# Results for crystals of the Cu3Au type that contain tungsten: lattice parameter a, density of states near the Fermi level and density

My calculations with r2SCAN in VASP 6.6.1 gave the lattice parameter a, density of states near the Fermi level and density of the 6 crystals of the Cu3Au type that contain tungsten shown in the table.

| crystal | a (Å) | DOS within 0.2 eV of the Fermi level (states/eV per atom) | density (g/cm³) |
|---|---|---|---|
| PtW3 | 3.95 | 0.7 | 20.051 |
| Co3W | 3.56 | 0.3 | 13.279 |
| NiW3 | 3.87 | 0.7 | 17.549 |
| Ag3W | 4.08 | 2.1 | 12.394 |
| Zn3W | 3.82 | 0.2 | 11.304 |
| TaW3 | 4.07 | 1.3 | 18.067 |

As far as I can see, the lattice parameter a tends to be larger where the density of states near the Fermi level is higher, with some exceptions. For Co3W and Zn3W, the relation is reversed. The density of states near the Fermi level of Co3W is higher (0.3 states/eV per atom against 0.2 states/eV per atom), but its lattice parameter a is smaller (3.56 Å against 3.82 Å). At the top of the range for density of states near the Fermi level is Ag3W with 2.1 states/eV per atom, and at the bottom is Zn3W with 0.2 states/eV per atom.